# Formation energy and mean nearest-neighbour distance for a set of crystals of two elements

Shown below are 14 crystals of two elements with their formation energy and mean nearest-neighbour distance. All values were calculated with PBE using CP2K 2026.2.

\begin{tabular}{lrr}
\hline
crystal & formation energy (eV/atom) & mean nearest-neighbour distance (Å) \\
\hline
LaI3 (P6\_3/m) & -1.73 & 3.294 \\
Sr4P3 (I-43d) & -1.04 & 3.071 \\
AuSb4 (Ccce) & 0.13 & 2.856 \\
Ta3Te4 (P6\_3/m) & -0.34 & 2.822 \\
Ti2Zn (I4/mmm) & -0.16 & 2.782 \\
CdS (rock salt) & -0.51 & 2.758 \\
NbAg (Cmmm) & 0.26 & 2.743 \\
TiAl2 (Fddd) & -0.18 & 2.726 \\
ZrSe2 (P4\_2/nmc) & -1.11 & 2.707 \\
Sb3S4 (P6\_3/m) & -0.01 & 2.697 \\
Pb3C (P-4m2) & 0.87 & 2.597 \\
Si9Ge7 (P3m1) & 0.04 & 2.410 \\
NbP4 (P4/mmm) & -0.28 & 2.309 \\
VO2 (rutile) & -2.34 & 1.926 \\
\hline
\end{tabular}

In this table, the mean nearest-neighbour distance and the formation energy show no clear relation to each other.